Calculations with r2SCAN in the unnamed code were carried out for 8 point defects in crystals that contain tin. The table gives the resulting density of states near the Fermi level, change in volume per atom and distance to the site's neighbours.

| crystal | crystal structure | defect | DOS within 0.4 eV of the Fermi level (states/eV per atom) | change in volume (%) | mean distance to neighbours (Å) |
|---|---|---|---|---|---|
| V3Sn | Pm-3n | Ti-doped, cell of 32 atoms | 1.26 | 0.751 | 2.901 |
| ZrHfSn | P-62m | Na-doped, cell of 27 atoms | 0.62 | 0.258 | 2.816 |
| Ni9Sn2Sb | P4/mmm | Pt-doped, cell of 48 atoms | 0.60 | 1.005 | 2.668 |
| Ni4CuAuSn2 | R-3m | 6.25% Co | 0.56 | -0.110 | 2.800 |
| ScAgSn | P-62m | 16.7% Pb | 0.51 | 4.600 | 3.229 |
| Pt3Sn | Cmmm | Bi-doped, −1.5% biaxial strain in the (110) plane, cell of 32 atoms | 0.34 | 1.084 | 2.891 |
| Ge7Sn | Amm2 | 14.3% As | 0.25 | 3.248 | 2.549 |
| Si7Sn | P3m1 | Mg-doped, cell of 32 atoms | 0.15 | 1.578 | 2.568 |

The highest density of states near the Fermi level in the table belongs to Ti-doped V3Sn, at 1.26 states/eV per atom. The lowest belongs to Mg-doped Si7Sn, at 0.15 states/eV per atom. There is a general tendency for the change in volume per atom to be smaller in crystals whose density of states near the Fermi level is higher. Comparing Ti-doped V3Sn with Ni4CuAuSn2 with 6.25% Co gives a counterexample. The density of states near the Fermi level is higher for Ti-doped V3Sn (1.26 states/eV per atom against 0.56 states/eV per atom), while the change in volume per atom is larger (0.751 % against -0.110 %). The comparison of ScAgSn with 16.7% Pb with Mg-doped Si7Sn gives one more exception. ScAgSn with 16.7% Pb has the higher density of states near the Fermi level (0.51 states/eV per atom, against 0.15 states/eV per atom for Mg-doped Si7Sn), while its change in volume per atom of 4.600 % is nonetheless larger than the 1.578 % found for Mg-doped Si7Sn.